For 6 crystals of space group R-3c that contain carbon, the band gap, density and lattice parameter a were calculated at the PBEsol level using CP2K. The results are collected in the following table.

| crystal | band gap (eV) | density (g/cm³) | a (Å) |
|---|---|---|---|
| CaCO3 | 5.01 | 2.715 | 5.0108 |
| MgCO3 | 4.96 | 2.986 | 4.6612 |
| FeCO3 | 0.00 | 4.070 | 4.6810 |
| FeCS3 | 0.00 | 4.169 | 5.3459 |
| ZnCO3 | 3.58 | 4.411 | 4.6736 |
| FeSe3C | 0.00 | 6.115 | 5.8033 |

As a rule, though not without exception, a crystal with a larger band gap has a lower density. An exception: ZnCO3 has a larger band gap than FeCO3 (3.58 eV and 0.00 eV), but the density of ZnCO3, 4.411 g/cm³, is higher than that of FeCO3, 4.070 g/cm³. The 3 crystals that contain iron have a mean band gap of 0.00 eV. The others have a mean of 4.52 eV.